The table below lists density, volume per atom, reflectance at 589 nm and formation energy for 10 crystals that contain sulfur. These are calculated values, obtained with PBEsol using VASP 6.6.1.

```json
[
  {"crystal": "Mg3ZnSe2S2 (Pm)", "density (g/cm³)": 3.202, "volume per atom (Å³)": 23.358, "reflectance at 589 nm (%)": 18.63, "formation energy (eV/atom)": -1.1538},
  {"crystal": "LaSO (Cmce)", "density (g/cm³)": 5.491, "volume per atom (Å³)": 18.846, "reflectance at 589 nm (%)": 22.29, "formation energy (eV/atom)": -2.7338},
  {"crystal": "AlGaTeS2 (Pmm2)", "density (g/cm³)": 3.833, "volume per atom (Å³)": 24.990, "reflectance at 589 nm (%)": 26.02, "formation energy (eV/atom)": -0.7105},
  {"crystal": "Ca2AgAu3Si2S8 (P2)", "density (g/cm³)": 5.186, "volume per atom (Å³)": 21.843, "reflectance at 589 nm (%)": 27.20, "formation energy (eV/atom)": -0.7806},
  {"crystal": "AlCuS2 (P6_3/mmc)", "density (g/cm³)": 3.520, "volume per atom (Å³)": 18.236, "reflectance at 589 nm (%)": 28.11, "formation energy (eV/atom)": -0.7267},
  {"crystal": "Cu2HgGeS4 (I-42m)", "density (g/cm³)": 5.625, "volume per atom (Å³)": 19.504, "reflectance at 589 nm (%)": 30.92, "formation energy (eV/atom)": -0.3337},
  {"crystal": "Ga4InAg3S8 (P4/m)", "density (g/cm³)": 5.009, "volume per atom (Å³)": 20.175, "reflectance at 589 nm (%)": 31.54, "formation energy (eV/atom)": -0.4570},
  {"crystal": "CuBSeS (P-4)", "density (g/cm³)": 5.081, "volume per atom (Å³)": 15.148, "reflectance at 589 nm (%)": 31.96, "formation energy (eV/atom)": -0.2654},
  {"crystal": "AlGa2Ag3S6 (P31m)", "density (g/cm³)": 5.192, "volume per atom (Å³)": 18.187, "reflectance at 589 nm (%)": 34.45, "formation energy (eV/atom)": -0.5172},
  {"crystal": "Ag4TeSe3S2 (Cm)", "density (g/cm³)": 7.176, "volume per atom (Å³)": 19.902, "reflectance at 589 nm (%)": 58.21, "formation energy (eV/atom)": -0.0411}
]
```

In most cases, a crystal whose formation energy is higher also has a reflectance at 589 nm that is higher. An example that does not fit is Cu2HgGeS4 against AlGa2Ag3S6: −0.3337 eV/atom against −0.5172 eV/atom in formation energy, but 30.92 % against 34.45 % in reflectance at 589 nm, so the reflectance at 589 nm of Cu2HgGeS4 is lower. Of all the entries, Ag4TeSe3S2 comes out with the highest reflectance at 589 nm (58.21 %) and Mg3ZnSe2S2 with the lowest (18.63 %). Among the crystals, 4 contain silver. Their average reflectance at 589 nm is 37.85 %, against 26.32 % for the rest of the table.